# Crystals of three elements: minimum direct gaps

This table covers 10 crystals of three elements. It gives their minimum direct gaps, calculated with LDA. The program was Quantum ESPRESSO 7.5. The atomic positions and cells were relaxed with rev-vdW-DF2 before this step. Unlike the other columns, the mean atomic mass follows from the formula.

| crystal | structure | minimum direct gap (eV) | mean atomic mass (u) |
|---|---|---|---|
| AlB3N4 | Pmm2 | 2.9 | 14.43 |
| CaSnO2 | P4mm | 1.8 | 47.70 |
| LiAlO2 | P4mm | 1.7 | 16.48 |
| GePbO2 | Cmc2_1 | 1.7 | 77.96 |
| Pb3TeO6 | Cmcm | 1.0 | 84.52 |
| Ge3Pb5O8 | Cm | 0.8 | 86.37 |
| Sc2Ge2Te5 | P-3m1 | 0.8 | 97.02 |
| HgPbS2 | R3m | 0.7 | 117.98 |
| Tl2NCl | Pmn2_1 | 0.7 | 114.55 |
| Pb2SeS | P4/nmm | 0.2 | 131.36 |

The minimum direct gap and the mean atomic mass tend to move in opposite directions. A larger minimum direct gap usually comes with a lower mean atomic mass. Compare CaSnO2 and LiAlO2. The minimum direct gap of CaSnO2 is larger: 1.8 eV against 1.7 eV. But its mean atomic mass is higher: 47.70 u against 16.48 u. AlB3N4 has the largest minimum direct gap in the table, 2.9 eV. Pb2SeS has the smallest minimum direct gap, 0.2 eV. Crystals that contain lead: 5 entries, mean minimum direct gap 0.9 eV. All others: mean minimum direct gap 1.6 eV.